**Calculated layer spacing, band gap and mean nearest-neighbour distance for sheets that contain sulfur**

Calculations with PBE+D3(BJ) in VASP give the layer spacing, band gap and mean nearest-neighbour distance of the 9 sheets that contain sulfur shown in the table.

| crystal | form | layer spacing (Å) | band gap (eV) | mean nearest-neighbour distance (Å) |
|---|---|---|---|---|
| Pt4SeS7 | 2 layers | 4.84 | 0.700 | 2.3981 |
| GeS2 | 3 layers | 5.45 | 1.226 | 2.2474 |
| ZrSeS | turned 180°, S over S | 5.99 | 0.552 | 2.6015 |
| Hf2Sn2Se5S3 | 2 layers | 6.04 | 0.721 | 2.6156 |
| ScNbSe2S2 | 2 layers | 6.09 | 0.000 | 2.5198 |
| Mg2SiSe6S | 3 layers | 6.61 | 0.000 | 2.3319 |
| Pt2TeS | turned 180°, S over Te | 6.71 | 0.000 | 2.4701 |
| HfTeS | turned 180°, S over Te | 6.86 | 0.000 | 2.6490 |
| GaBiCS | 2 layers | 8.02 | 0.273 | 2.1389 |

A larger band gap mostly goes with a smaller layer spacing in this table. The trend does not hold for every pair. GaBiCS has the larger band gap (0.273 eV against 0.000 eV), yet its layer spacing is larger than that of ScNbSe2S2 (8.02 Å against 6.09 Å).